# Computed density, formation energy and volume per atom for a set of crystals of space group C2/m

This table collects the density, formation energy and volume per atom of 11 crystals of space group C2/m. The values come from MACE-MPA-0 calculations carried out in MACE 0.3.16. Mean atomic mass is determined by the formula and was not calculated.

| crystal | density (g/cm³) | mean atomic mass (u) | formation energy (eV/atom) | volume per atom (Å³) |
|---|---|---|---|---|
| Ni2Pt | 13.6 | 104.16 | -0.0424 | 12.71 |
| Ta5Cr2WN8 | 13.2 | 81.54 | -0.7712 | 10.24 |
| ZrHf5C6 | 11.5 | 87.98 | -1.0015 | 12.68 |
| Cd3HgO4 | 8.7 | 75.23 | -0.9264 | 14.41 |
| Nb3AlCo8 | 8.6 | 64.76 | -0.1963 | 12.45 |
| Zr4Nb2N3 | 7.2 | 65.86 | -1.1380 | 15.19 |
| Ti5Te8 | 6.1 | 96.93 | -0.7609 | 26.22 |
| Sr2NbRuO6 | 5.9 | 46.52 | -2.5161 | 13.07 |
| Al5Co2 | 4.6 | 36.11 | -0.2978 | 13.16 |
| SiGe3 | 4.5 | 61.49 | 0.0072 | 22.47 |
| Mg2FeB6 | 3.5 | 18.81 | -0.1175 | 8.81 |

Crystals with a higher density tend to have a higher mean atomic mass as well. Cd3HgO4 and Ti5Te8 depart from this. Cd3HgO4 has the higher density (8.7 g/cm³ against 6.1 g/cm³), yet its mean atomic mass is lower (75.23 u against 96.93 u). Ti5Te8 is less dense than Cd3HgO4 even though its atoms are heavier. The reason is the volume per atom: 26.22 Å³ for Ti5Te8 against 14.41 Å³ for Cd3HgO4. Density equals the mean atomic mass divided by this volume. The density ranges from 3.5 g/cm³ for Mg2FeB6 to 13.6 g/cm³ for Ni2Pt.